Mean nearest-neighbour distance, minimum direct gap and surface energy across films with (0001) faces that contain oxygen

Below are calculated values of the mean nearest-neighbour distance, minimum direct gap and surface energy for 9 films with (0001) faces that contain oxygen. The method throughout was PBE, run in CP2K 2026.2.

```
crystal      crystal structure    film  mean nearest-neighbour distance (Å)  minimum direct gap (eV)  surface energy (J/m²)
La2O3(0001)              P-3m1  12.1 Å                                 2.45                     4.14                   0.67
In2O3(0001)               R-3c  12.1 Å                                 2.12                     1.11                   1.06
Sc2O3(0001)               R-3c   9.4 Å                                 2.03                     4.19                   1.22
Rh2O3(0001)               R-3c   7.0 Å                                 2.00                     0.34                   1.23
Ga2O3(0001)               R-3c   9.0 Å                                 1.91                     2.58                   0.94
Al2O3(0001)               R-3c  10.8 Å                                 1.82                     4.95                   1.59
GeO2(0001)              P3_221  11.4 Å                                 1.76                     3.63                   0.49
SiO2(0001)              P3_221   7.3 Å                                 1.59                     3.85                   2.18
CO2(0001)               P3_121   4.6 Å                                 1.30                     5.60                  -1.10
```

No obvious pattern links the minimum direct gap of these crystals to their surface energy. Surface energy runs from -1.10 J/m² for CO2(0001) up to 2.18 J/m² for SiO2(0001).